Crystals that contain oxygen: formation energy and mean nearest-neighbour distance

Table contents: formation energy and mean nearest-neighbour distance of 14 crystals that contain oxygen, from TPSS calculations performed with VASP.

| crystal | structure | formation energy (eV/atom) | mean nearest-neighbour distance (Å) |
|---|---|---|---|
| SnSO3 | P2_1/m | −1.194 | 1.6976 |
| Ba2HfTiO6 | Fm-3m | −3.296 | 2.1908 |
| TiSn2Pb3O9 | Pm | −1.810 | 2.0737 |
| ZrGeO4 | Cmmm | −2.492 | 1.9623 |
| SnPbO3 | cubic perovskite | −1.428 | 2.2122 |
| Sr2HfSnO6 | I4/m | −2.919 | 2.1802 |
| Cs2SrV4O12 | P4/mmm | −2.462 | 1.9151 |
| ScGaO3 | R32 | −2.716 | 2.0088 |
| CaNbO3 | R-3c | −2.847 | 2.1040 |
| Ca3GaO | Pm-3m | −1.407 | 2.5981 |
| ZrHfO4 | P-4m2 | −3.532 | 2.0814 |
| HfTiPb2O6 | Fm-3m | −2.494 | 2.1525 |
| SrHfO3 | cubic perovskite | −3.431 | 2.2340 |
| Ba2AlOsO6 | Fm-3m | −2.349 | 2.1338 |

Mean nearest-neighbour distance and formation energy show no systematic correlation here. Mean nearest-neighbour distance is almost the same for TiSn2Pb3O9 and ZrHfO4 (2.0737 Å, 2.0814 Å), whereas their formation energy values are −1.810 eV/atom and −3.532 eV/atom.

Calculations of this type do not determine synthesisability. Several of the crystals considered may exist only on paper.